Below are the mean nearest-neighbour distance, density and lattice parameter c of 13 crystals of space group Pmn2_1 that contain germanium, each calculated with PBE using Quantum ESPRESSO.

\begin{tabular}{lrrr}
\hline
crystal & mean nearest-neighbour distance (Å) & density (g/cm³) & c (Å) \\
\hline
AuIrGe2 & 2.5057 & 12.839 & 6.234 \\
NiIrGe2 & 2.4279 & 10.983 & 6.132 \\
AuPdGe2 & 2.5863 & 10.287 & 6.432 \\
PdRuGe2 & 2.4930 & 9.359 & 6.631 \\
SrHfRu2Ge2 & 2.6096 & 8.747 & 7.121 \\
NiPdGe2 & 2.4296 & 8.469 & 6.095 \\
Pd2SiGe & 2.4981 & 8.226 & 6.276 \\
CoNiSiGe & 2.3064 & 7.151 & 5.868 \\
Ni2SiGe & 2.3220 & 6.981 & 5.734 \\
CoCuSiGe & 2.3351 & 6.963 & 5.827 \\
ZrTiGe2 & 2.6551 & 6.699 & 5.299 \\
ZrGeO4 & 1.9623 & 5.521 & 4.667 \\
Si2GeC & 2.0255 & 3.870 & 4.905 \\
\hline
\end{tabular}

As a rule, the lattice parameter c is larger where the density is higher, with some exceptions. Compare AuIrGe2 with SrHfRu2Ge2: AuIrGe2 has the higher density (12.839 g/cm³ versus 8.747 g/cm³), but a lattice parameter c (6.234 Å) that is smaller than that of SrHfRu2Ge2 (7.121 Å). The lattice parameter c is largest for SrHfRu2Ge2 and smallest for ZrGeO4, at 7.121 Å and 4.667 Å respectively.